This table covers 14 sheets that contain tellurium. The ionisation energy, minimum direct gap and electron affinity shown for each were computed with r2SCAN, and the runs were done in VASP.

```
crystal       ionisation energy (eV)  minimum direct gap (eV)  electron affinity (eV)
PbTe                             4.7                      1.6                     3.2
InTe                             5.7                      1.9                     3.8
GaTeCl                           6.9                      2.9                     4.2
PtSnTe4                          5.0                      0.7                     4.8
Ge3BiSb5Te12                     5.1                      1.0                     4.2
HfTe2I2                          5.5                      1.4                     4.1
Ga2Te3                           4.8                      0.5                     4.4
Zr3TeSeS4                        6.2                      1.5                     5.1
Sc6Te4Se4S                       5.8                      1.4                     5.0
SnTe                             4.3                      1.0                     3.3
Zr3Te2Se3S                       5.2                      0.4                     4.9
GaIn5Te6                         5.6                      1.8                     3.9
In3TeSeS                         6.0                      2.0                     4.2
Ge2Bi2Te5                        5.2                      1.1                     4.2
```

The minimum direct gap is largest for GaTeCl, with 2.9 eV, and smallest for Zr3Te2Se3S, with 0.4 eV. As a rule, the minimum direct gap is larger where the ionisation energy is higher, with some exceptions. One exception is Zr3Te2Se3S, with an ionisation energy of 5.2 eV and a minimum direct gap of 0.4 eV, compared with PbTe, with an ionisation energy of 4.7 eV and a minimum direct gap of 1.6 eV. Its ionisation energy is higher, but its minimum direct gap is smaller.